For this exercise we took 7 sheets that contain bromine and calculated their layer spacing and density of states near the Fermi level with PBE+D3(BJ), using GPAW. The results are in the table.

| crystal | form | layer spacing (Å) | DOS within 0.2 eV of the Fermi level (states/eV per atom) |
|---|---|---|---|
| ZrTiBr2 | turned 180°, Br over Ti | 9.325 | 0.60 |
| TiPBr | 2 layers | 7.658 | 0.19 |
| TaAsBr | 2 layers | 6.325 | 1.00 |
| TiBr3 | 2 layers | 6.253 | 0.73 |
| VAsBr | parallel, As over a hollow | 6.248 | 0.61 |
| VPBr | 4 layers | 5.880 | 0.86 |
| PtBrCl | turned 180°, Br over Pt | 5.449 | 2.02 |

The largest layer spacing in the table belonged to ZrTiBr2, with 9.325 Å, and the smallest to PtBrCl, with 5.449 Å. The density of states near the Fermi level and the layer spacing tended to move in opposite directions. Crystals whose density of states near the Fermi level was higher mostly had a layer spacing that was smaller. The trend did not hold for every pair. TaAsBr had the higher density of states near the Fermi level (1.00 states/eV per atom against 0.61 states/eV per atom), yet its layer spacing (6.325 Å) was larger than that of VAsBr (6.248 Å). It was also useful to average by group. For the 3 crystals that contain titanium, the mean layer spacing came to 7.745 Å, compared with 5.976 Å for the remaining crystals.